**Comparison of formation energy and density across crystals that contain sulfur**

This page collects the formation energy and density of 10 crystals that contain sulfur, as calculated with PBEsol in Quantum ESPRESSO. The mean atomic mass depends only on the formula, so it is not an outcome of the calculations.

```
crystal     structure  formation energy (eV/atom)  density (g/cm³)  mean atomic mass (u)
HgS            P3_121                      -0.069             9.41                 116.3
Sn4Se3S         Pm-3m                      -0.441             6.03                  93.0
In2Cu2Te3S         C2                      -0.268             5.90                  96.4
InSbS2           R-3m                      -0.298             5.30                  75.2
Ge4SeS3          R-3m                      -0.270             4.93                  58.2
Cu2ZnSnS4         I-4                      -0.493             4.70                  54.9
CaYSbS         P4/mmm                      -1.598             4.51                  70.7
Rb2SI3Br3         R3m                      -0.903             4.42                  91.5
LaScS3           P3m1                      -1.957             4.17                  56.0
Na2SrSiS4       I-42m                      -1.306             2.61                  36.2
```

HgS has the highest formation energy in the table, at -0.069 eV/atom, while LaScS3 has the lowest formation energy, at -1.957 eV/atom. A higher formation energy tends to go with a higher density, although not in every case. This does not hold for Ge4SeS3 and Sn4Se3S. The formation energy of Ge4SeS3 is higher (-0.270 eV/atom against -0.441 eV/atom), but its density of 4.93 g/cm³ is lower than the 6.03 g/cm³ of Sn4Se3S.